For 8 antimony-doped crystals we ran PBEsol calculations in the unnamed code. The table shows the resulting gap between filled and empty levels, maximum atomic spin moment and substitution energy.

```
crystal    crystal structure                      defect  gap between filled and empty levels (eV)  max. spin moment of an atom (μB)  substitution energy (eV)
BeCd3S4                P-43m  Sb-doped, cell of 32 atoms                                      0.00                               0.2                     2.972
In2S3                   R-3c  Sb-doped, cell of 40 atoms                                      0.00                               0.3                     2.555
Sr4SnO6                 R-3c  Sb-doped, cell of 44 atoms                                      0.00                               0.2                     1.867
Mg2SiO4               spinel  Sb-doped, cell of 56 atoms                                      0.59                               0.2                     7.423
Si3N4                 P6_3/m  Sb-doped, cell of 42 atoms                                      0.11                               0.2                     6.811
MgSe             zinc blende  Sb-doped, cell of 54 atoms                                      0.00                               0.3                     4.142
ZrO2                  P2_1/c  Sb-doped, cell of 48 atoms                                      0.16                               0.2                     7.435
Zr2HfTiO8               C222  Sb-doped, cell of 36 atoms                                      0.07                               0.1                     7.270
```

On the whole, a higher substitution energy goes with a larger gap between filled and empty levels in this table. Expect some exceptions. An example that breaks the pattern: Sb-doped ZrO2 (substitution energy 7.435 eV, gap between filled and empty levels 0.16 eV) and Sb-doped Mg2SiO4 (substitution energy 7.423 eV, gap between filled and empty levels 0.59 eV). Although the substitution energy of Sb-doped ZrO2 is higher, its gap between filled and empty levels is smaller. Crystals that contain oxygen (4 of them) have a mean gap between filled and empty levels of 0.20 eV, whereas the other crystals average 0.03 eV. Sb-doped Mg2SiO4 and Sb-doped ZrO2 have nearly the same substitution energy (7.423 eV and 7.435 eV), but their gap between filled and empty levels differs clearly: 0.59 eV against 0.16 eV.

The defect energies are for neutral defects, with atoms exchanged with the pure elements.